I ran TPSS calculations in Quantum ESPRESSO 7.5 for 7 crystals of space group I4/mcm and collected their band gaps in the table below. The structures were relaxed beforehand with r2SCAN, not with the method used here. Mean atomic mass is taken from the formula and is not an output of the runs.

| crystal | band gap (eV) | mean atomic mass (u) |
|---|---|---|
| Zr2Ir | 0.000 | 124.9 |
| Mo5SiB2 | 0.000 | 66.2 |
| Cs3ZnBr5 | 4.107 | 96.0 |
| Cs3MgBr5 | 4.305 | 91.4 |
| Cs3CdBr5 | 3.393 | 101.2 |
| Mo2B | 0.000 | 67.6 |
| Cs3MnBr5 | 3.419 | 94.8 |

Among the entries, 4 crystals contain bromine. Their mean band gap is 3.806 eV, while the others average 0.000 eV. There is no clear tendency linking band gap and mean atomic mass among these entries.